### Computed minimum direct gap and effective electron mass for crystals that contain yttrium

Below are minimum direct gap and effective electron mass of 13 crystals that contain yttrium. The values come from mBJ calculations run in VASP 6.6.1. These calculations start from structures relaxed with r2SCAN. Mean atomic mass is not a calculated result. It follows from the formula.

| crystal | structure | mean atomic mass (u) | minimum direct gap (eV) | electron mass (mₑ) |
|---|---|---|---|---|
| YAlO3 | Imma | 33 | 5.60 | 0.89 |
| LaYO3 | C2/m | 55 | 4.84 | 3.25 |
| YSc2AlO6 | P-6m2 | 30 | 5.23 | 0.71 |
| Y2GaInS6 | P-6m2 | 55 | 1.45 | 0.28 |
| Y2GaIn3N6 | Cm | 56 | 2.15 | 0.32 |
| LaYIn2O6 | P3m1 | 55 | 3.07 | 0.48 |
| La2YAlO6 | P-6m2 | 49 | 5.29 | 0.96 |
| LuYAl2O6 | P-3m1 | 41 | 5.80 | 0.47 |
| YGa2N3 | C2/c | 45 | 2.84 | 0.24 |
| Y3In4N7 | C2/m | 59 | 2.31 | 0.23 |
| YAl2N3 | C2/c | 31 | 3.02 | 0.51 |
| YIn2N3 | C2/c | 60 | 2.04 | 0.20 |
| YAlGa2N4 | I-4 | 39 | 3.74 | 0.32 |

Minimum direct gap and effective electron mass tend to rise together: where minimum direct gap is larger, effective electron mass is usually larger. LuYAl2O6 and LaYO3 break the pattern. Minimum direct gap: 5.80 eV for LuYAl2O6, 4.84 eV for LaYO3. Effective electron mass: 0.47 mₑ for LuYAl2O6, 3.25 mₑ for LaYO3, so the effective electron mass of LuYAl2O6 is smaller. Effective electron mass is largest for LaYO3, at 3.25 mₑ, and smallest for YIn2N3, at 0.20 mₑ. The 3 crystals that contain lanthanum have a mean effective electron mass of 1.56 mₑ. The others average 0.42 mₑ. Not all of these crystals are known to be makeable. Some are purely hypothetical, and these calculations cannot tell which can be made.